Calculated mean nearest-neighbour distance and ionisation energy for single layers

The table below covers 13 single layers. The mean nearest-neighbour distance and ionisation energy in it were calculated with PW91, using GPAW.

| crystal | mean nearest-neighbour distance (Å) | ionisation energy (eV) |
|---|---|---|
| MgCl2 | 2.5216 | 8.337 |
| CaI2 | 3.1588 | 6.794 |
| GaS | 2.3693 | 6.321 |
| Sb2S3 | 2.7236 | 5.970 |
| BN | 1.4489 | 5.870 |
| GaN | 1.8852 | 5.378 |
| GaP | 2.2815 | 5.374 |
| AlN | 1.8081 | 5.369 |
| WSe2 | 2.5481 | 5.166 |
| WMoSe4 | 2.5546 | 5.125 |
| WMoTe4 | 2.7324 | 4.856 |
| Ge6TeS5 | 2.4521 | 4.570 |
| Ge2TeS | 2.5082 | 4.519 |

For mean nearest-neighbour distance and ionisation energy, there's no clear pattern across the table. Averaged over the 3 crystals that contain tellurium, the ionisation energy is 4.648 eV, while the others come to 5.970 eV.